This section turns to 14 crystals of space group P3m1, whose effective electron mass, effective hole mass and minimum direct gap were computed with PBEsol as implemented in GPAW and are listed in the table that follows. Before these calculations were carried out, the crystal structures had been relaxed with a different method, PBE. Unlike the other columns, the mean atomic mass is not calculated but simply follows from the formula of each crystal.

```json
[
  {"crystal": "Mg4SiGeO8", "electron mass (mₑ)": 0.40, "mean atomic mass (u)": 23, "hole mass (mₑ)": 3.4, "minimum direct gap (eV)": 3.7},
  {"crystal": "Si5GeC6", "electron mass (mₑ)": 0.43, "mean atomic mass (u)": 24, "hole mass (mₑ)": 0.6, "minimum direct gap (eV)": 3.0},
  {"crystal": "ZrSi5C6", "electron mass (mₑ)": 0.32, "mean atomic mass (u)": 25, "hole mass (mₑ)": 0.3, "minimum direct gap (eV)": 0.7},
  {"crystal": "ZrHfSnO6", "electron mass (mₑ)": 0.65, "mean atomic mass (u)": 54, "hole mass (mₑ)": 1.0, "minimum direct gap (eV)": 2.9},
  {"crystal": "Al5GaAs6", "electron mass (mₑ)": 0.09, "mean atomic mass (u)": 55, "hole mass (mₑ)": 0.2, "minimum direct gap (eV)": 1.1},
  {"crystal": "K3BiSbCl9", "electron mass (mₑ)": 0.91, "mean atomic mass (u)": 55, "hole mass (mₑ)": 1.0, "minimum direct gap (eV)": 2.7},
  {"crystal": "CdZnS2", "electron mass (mₑ)": 0.13, "mean atomic mass (u)": 60, "hole mass (mₑ)": 0.4, "minimum direct gap (eV)": 1.1},
  {"crystal": "Zn3HgS4", "electron mass (mₑ)": 0.11, "mean atomic mass (u)": 66, "hole mass (mₑ)": 0.4, "minimum direct gap (eV)": 0.7},
  {"crystal": "Zn2CdHgS4", "electron mass (mₑ)": 0.09, "mean atomic mass (u)": 72, "hole mass (mₑ)": 0.3, "minimum direct gap (eV)": 0.6},
  {"crystal": "ZnCd5SeS5", "electron mass (mₑ)": 0.10, "mean atomic mass (u)": 72, "hole mass (mₑ)": 0.4, "minimum direct gap (eV)": 0.6},
  {"crystal": "ZnCd3Se4", "electron mass (mₑ)": 0.05, "mean atomic mass (u)": 90, "hole mass (mₑ)": 0.1, "minimum direct gap (eV)": 0.4},
  {"crystal": "MgZn2CdTe4", "electron mass (mₑ)": 0.09, "mean atomic mass (u)": 97, "hole mass (mₑ)": 0.2, "minimum direct gap (eV)": 0.9},
  {"crystal": "MgZnCdTe3", "electron mass (mₑ)": 0.09, "mean atomic mass (u)": 97, "hole mass (mₑ)": 0.2, "minimum direct gap (eV)": 0.9},
  {"crystal": "CsAu3SbCl", "electron mass (mₑ)": 0.20, "mean atomic mass (u)": 147, "hole mass (mₑ)": 0.3, "minimum direct gap (eV)": 0.8}
]
```

Of all the crystals listed, Mg4SiGeO8 shows the largest minimum direct gap (3.7 eV), while the smallest minimum direct gap belongs to ZnCd3Se4 (0.4 eV). On the whole, crystals with a larger effective electron mass also tend to have a larger minimum direct gap, although the tendency is not without exceptions. ZrSi5C6 runs against this tendency: its effective electron mass of 0.32 mₑ is larger than that of Al5GaAs6 (0.09 mₑ), yet its minimum direct gap, 0.7 eV, is smaller than the 1.1 eV found for Al5GaAs6. Another case runs against the trend. Although the effective electron mass of K3BiSbCl9 is larger than that of Mg4SiGeO8 (0.91 mₑ versus 0.40 mₑ), the minimum direct gap of K3BiSbCl9 is smaller, at 2.7 eV compared with 3.7 eV. The mean minimum direct gap is 0.7 eV among the 7 crystals that contain zinc and 2.1 eV among those that do not. These results say nothing about whether each crystal can be made in practice, and some of the structures considered are purely hypothetical.